### Results for point defects in crystals that contain titanium: substitution energy, distance to the site's neighbours and change in volume per atom

For 13 point defects in crystals that contain titanium, we calculated the substitution energy, distance to the site's neighbours and change in volume per atom with SevenNet-0, using SevenNet 0.13.0. The results are collected in the table below.

| crystal | crystal structure | defect | substitution energy (eV) | mean distance to neighbours (Å) | change in volume (%) |
|---|---|---|---|---|---|
| ZrTi3O8 | C222 | As-doped, cell of 36 atoms | 6.6 | 2.5389 | 5.789 |
| Ba2ZrTiO6 | P4mm | N-doped, cell of 40 atoms | 5.1 | 2.1299 | 0.581 |
| TiNbPb2O6 | P4/mmm | N-doped, cell of 30 atoms | 2.3 | 2.0510 | 2.701 |
| TiSi4C5 | R3m | B-doped, cell of 40 atoms | 1.4 | 2.0092 | 1.247 |
| ZrHf2TiN4 | I4/mmm | C-doped, cell of 32 atoms | 1.3 | 2.2320 | 0.299 |
| TiRu | CsCl type | Fe-doped, cell of 32 atoms | 0.8 | 2.6015 | -0.768 |
| TiO2 | C222_1 | F-doped, cell of 36 atoms | 0.5 | 1.9601 | 0.518 |
| TiNbSi4 | Amm2 | Hf-doped, cell of 30 atoms | 0.1 | 2.7703 | 1.287 |
| TiAlO3 | R-3 | Zr-doped, cell of 40 atoms | 0.0 | 2.1296 | 1.745 |
| TiN | rock salt | Hf-doped, cell of 32 atoms | 0.0 | 2.1665 | 1.451 |
| TiTaAl2 | P4/mmm | Ga-doped, cell of 32 atoms | 0.0 | 2.8407 | -0.168 |
| TiRuO4 | Cmmm | Ta-doped, cell of 24 atoms | -0.2 | 1.9997 | 1.524 |
| TiCo2 | cubic Laves | Pt-doped, cell of 24 atoms | -0.6 | 2.4542 | 2.751 |

As-doped ZrTi3O8 has the largest change in volume per atom in the table, at 5.789 %, and Fe-doped TiRu has the smallest change in volume per atom, at -0.768 %. Knowing the change in volume per atom of a crystal in this set says little about its distance to the site's neighbours.